Values of Fermi velocity and density of states near the Fermi level for crystals of four elements

For 8 crystals of four elements, the Fermi velocity and density of states near the Fermi level were computed with r2SCAN using VASP 6.6.1, and the results are given in the table. Before these calculations, all structures had been relaxed using PBEsol. The chemical formula fixes the mean atomic mass, so this quantity requires no calculation.

| crystal | mean atomic mass (u) | mean Fermi velocity (×10⁵ m/s) | DOS within 0.2 eV of the Fermi level (states/eV per atom) |
|---|---|---|---|
| AlBAsN (Cm) | 31.7 | 9.4 | 0.20 |
| TiTaCN (R3m) | 63.7 | 7.0 | 0.32 |
| MgCdAgSn (F-43m) | 90.8 | 11.1 | 0.44 |
| CdGeSbP (R3m) | 84.4 | 4.1 | 0.50 |
| TiAlNiIr (P4mm) | 81.4 | 3.7 | 0.69 |
| MnFeNiPt (Pmmm) | 91.1 | 3.6 | 0.77 |
| NbCoRhRu (Pmmm) | 89.0 | 4.2 | 0.81 |
| NiCuRhRu (F-43m) | 81.6 | 1.9 | 0.97 |

Values of the Fermi velocity extend from 11.1 ×10⁵ m/s in the case of MgCdAgSn to 1.9 ×10⁵ m/s in the case of NiCuRhRu. A higher Fermi velocity tends to go with a lower density of states near the Fermi level, although the relation is not strict.

The tendency does not hold for NbCoRhRu and TiAlNiIr: NbCoRhRu has the higher Fermi velocity of the two, 4.2 ×10⁵ m/s against 3.7 ×10⁵ m/s, but its density of states near the Fermi level, 0.81 states/eV per atom, is higher than that of TiAlNiIr, 0.69 states/eV per atom. For the 3 crystals that contain nickel, the mean Fermi velocity comes to 3.1 ×10⁵ m/s, whereas the other crystals average 7.2 ×10⁵ m/s.